# Calculated formation energy, mean nearest-neighbour distance and Fermi velocity for crystals of two elements

Calculations with LAK in VASP 6.6.1 supplied the formation energy, mean nearest-neighbour distance and Fermi velocity shown for the 7 crystals of two elements in this table.

```
crystal  structure  formation energy (eV/atom)  mean nearest-neighbour distance (Å)  mean Fermi velocity (×10⁵ m/s)
LiNi     CsCl type                       0.247                                2.463                           4.785
CuIr          R-3m                       0.047                                2.658                           3.625
TaMo        P4/nmm                      −0.134                                2.799                           6.525
MoAs     NiAs type                      −0.169                                2.577                           5.649
PtSb     NiAs type                      −0.402                                2.818                           7.897
TiAl3       I4/mmm                      −0.432                                2.716                           5.114
YTe      rock salt                      −1.303                                3.125                           7.910
```

No crystal here exceeds YTe in mean nearest-neighbour distance, and none falls below LiNi, whose value of 2.463 Å compares with 3.125 Å for YTe. Crystals with a higher Fermi velocity tend to have a larger mean nearest-neighbour distance as well, though the trend is not strict. Not every pair follows it, however. For LiNi the Fermi velocity is 4.785 ×10⁵ m/s and for CuIr it is 3.625 ×10⁵ m/s, so LiNi has the higher Fermi velocity, but its mean nearest-neighbour distance of 2.463 Å is smaller than the 2.658 Å found for CuIr.